# Calculated change in volume per atom, distance to the site's neighbours and substitution energy for point defects in crystals that contain gold

Listed are 7 point defects in crystals that contain gold with their change in volume per atom, distance to the site's neighbours and substitution energy, all calculated with PET-OMat-S as implemented in UPET.

| crystal | crystal structure | defect | change in volume (%) | mean distance to neighbours (Å) | substitution energy (eV) |
|---|---|---|---|---|---|
| AuPt | WC type | Li-doped, cell of 36 atoms | -0.904 | 2.821 | -1.801 |
| MgAu | CsCl type | Zn-doped, cell of 32 atoms | -0.083 | 2.893 | 0.961 |
| Ti3Au | Pm-3n | Cu-doped, cell of 32 atoms | -0.732 | 2.822 | 1.320 |
| ThAu | Cmcm | Ba-doped, cell of 24 atoms | 2.213 | 3.300 | 0.813 |
| TiAu4 | I4/m | Mn-doped, cell of 30 atoms | 0.018 | 2.895 | 0.980 |
| Au5Sn | R32 | Bi-doped, cell of 24 atoms | 1.408 | 3.072 | 0.504 |
| CuAu | P4/mmm | Ni-doped, cell of 32 atoms | -0.280 | 2.761 | 0.290 |

The distance to the site's neighbours ranges from 2.761 Å for Ni-doped CuAu to 3.300 Å for Ba-doped ThAu. The change in volume per atom tends to follow the distance to the site's neighbours: a larger distance to the site's neighbours usually comes with a larger change in volume per atom. Compare Li-doped AuPt with Ni-doped CuAu: the distance to the site's neighbours is 2.821 Å against 2.761 Å, while the change in volume per atom is -0.904 % against -0.280 %, so the change in volume per atom of Li-doped AuPt is smaller despite its larger distance to the site's neighbours. Only neutral defects are considered. The pure elements serve as the source and sink for added or removed atoms.